# Crystals of three elements: density and transverse speed of sound

The table lists the density and transverse speed of sound of 14 crystals of three elements. All values were calculated with MACE-MPA-0 in MACE 0.3.16.

```
crystal           density (g/cm³)  transverse speed of sound (km/s)
Ga5As2P3 (R3m)              4.474                              3.00
Ni2Cu3Ag (Amm2)             9.124                              2.45
Ta2Nb4C3 (C2/m)            10.151                              3.12
TaAsP (C2/m)                9.396                              2.92
Na3LiCl4 (P-43m)            1.594                              1.59
ZrWSi4 (P2)                 7.220                              4.03
Ni3RuSi4 (Pm)               6.404                              3.59
Pd5PtC2 (C2)               11.449                              1.71
B3AsP2 (Cm)                 3.751                              5.06
InCu7O4 (C2/m)              5.976                              1.16
La3ZnO4 (P-43m)             4.961                              1.41
Ba2SrSi6 (C2/m)             3.941                              2.77
Cu3Sb2P4 (P-43m)            4.777                              1.85
Be3PbO4 (P-62c)             5.771                              3.27
```

The transverse speed of sound of B3AsP2 is the highest in this set, at 5.06 km/s. At the other end, InCu7O4 has a transverse speed of sound of 1.16 km/s. Within this set, the density does not follow the transverse speed of sound in any evident way. Splitting the table helps here. The 3 crystals that contain arsenic average 3.66 km/s in transverse speed of sound, and the rest average 2.45 km/s.